Scope: 10 crystals of two elements. Quantities: density and volume per atom. Method: PBEsol, run in ABINIT. Mean atomic mass is derived from the formula, not from the calculations.

| crystal | structure | mean atomic mass (u) | density (g/cm³) | volume per atom (Å³) |
|---|---|---|---|---|
| MgSe | zinc blende | 51.6 | 3.28 | 26.17 |
| ScB2 | P6/mmm | 22.2 | 3.74 | 9.85 |
| GaP | zinc blende | 50.3 | 4.15 | 20.13 |
| MoS2 | P-3m1 | 53.4 | 5.07 | 17.48 |
| SmS | rock salt | 91.2 | 6.61 | 22.93 |
| CrN | WC type | 33.0 | 7.02 | 7.81 |
| CeSb | rock salt | 130.9 | 7.14 | 30.45 |
| GdZn | CsCl type | 111.3 | 8.39 | 22.03 |
| YbSe | rock salt | 126.0 | 8.82 | 23.72 |
| BiO | zinc blende | 112.5 | 8.89 | 21.02 |

The extremes of volume per atom are 30.45 Å³ for CeSb and 7.81 Å³ for CrN. Most crystals with a higher mean atomic mass also show a larger volume per atom. Compare BiO and MgSe. The mean atomic mass is 112.5 u for BiO and 51.6 u for MgSe, and the volume per atom is 21.02 Å³ for BiO and 26.17 Å³ for MgSe. The crystal with the higher mean atomic mass thus has the smaller volume per atom, against the tendency.